The table lists the transverse speed of sound, Young's modulus and Poisson's ratio of 8 crystals that contain titanium. All values were calculated with MACE-MPA-0 in MACE 0.3.16. Whether all of these crystals can be made is not shown by such calculations. Some have never been more than hypothetical.

```
crystal,structure,transverse speed of sound (km/s),Young's modulus (GPa),Poisson's ratio
TiTaNb5N7,Cm,3.0,217.86,0.3759
Ti2InGe,P6_3/mmc,2.2,77.45,0.3663
TiRuPb2O6,P4/mmm,2.8,178.15,0.3324
Ti2Ta2CN,Pm,3.0,237.77,0.3150
Sr3Ti2RuO9,P-3m1,3.9,209.93,0.2890
BaCaTi2O6,Cmcm,4.4,239.76,0.2679
MgTiSe3,Cm,2.0,44.24,0.2561
TiWSi4,Cmmm,4.5,355.81,0.2202
```

The Young's modulus is highest for TiWSi4 and lowest for MgTiSe3. The values are 355.81 GPa and 44.24 GPa. The Young's modulus tends to follow the transverse speed of sound. It is mostly higher where the transverse speed of sound is higher. Sr3Ti2RuO9 and Ti2Ta2CN break the tendency. With 3.9 km/s, the transverse speed of sound of Sr3Ti2RuO9 is higher than the 3.0 km/s of Ti2Ta2CN. Its Young's modulus, 209.93 GPa, is lower than the 237.77 GPa of Ti2Ta2CN.